**Table of Young's modulus and mean nearest-neighbour distance for crystals that contain palladium**

For this report I calculated the Young's modulus and mean nearest-neighbour distance of 19 crystals that contain palladium with SevenNet-0, using SevenNet 0.13.0, and the results are collected in the table. Calculations of this kind say nothing about whether all of these crystals can be made, and a few of them have only been described on paper.

| crystal | structure | Young's modulus (GPa) | mean nearest-neighbour distance (Å) |
|---|---|---|---|
| TiPd3Si8 | Pm-3m | 6.5 | 2.50 |
| PdSeS | P2_13 | 20.7 | 2.36 |
| InAu2Pd | I-4m2 | 37.5 | 2.93 |
| Ni3PdSi8 | Cmmm | 37.9 | 2.35 |
| In2CuAg4Pd | Pmm2 | 46.0 | 2.85 |
| CoNi2PdSi8 | Pmm2 | 49.2 | 2.34 |
| NiPdSn2 | P-3m1 | 49.5 | 2.65 |
| Cu5PdSn2 | Pm | 56.4 | 2.66 |
| NiPd2IrGe2 | P2_1/m | 60.8 | 2.41 |
| NiPdGe2 | Pmn2_1 | 62.3 | 2.45 |
| AgAu3Pd2 | C2/m | 63.1 | 2.87 |
| PdIrSiGe | Pm | 84.0 | 2.44 |
| FeNi3Pd3Pt | P-4m2 | 86.7 | 2.64 |
| FeCoPd2 | Pmmm | 105.6 | 2.66 |
| Co10NiPd5 | Pm | 113.0 | 2.48 |
| Pd2Pt3 | I4/mmm | 141.1 | 2.79 |
| Co3Pd | Imm2 | 149.4 | 2.51 |
| Ni4Pd | C2/m | 162.7 | 2.47 |
| Co6PdPtSi8 | R3 | 167.1 | 2.34 |

I found the highest Young's modulus for Co6PdPtSi8, at 167.1 GPa, while the lowest belongs to TiPd3Si8, at 6.5 GPa. I also checked whether the Young's modulus depends on the mean nearest-neighbour distance, but the values in the table show no clear link.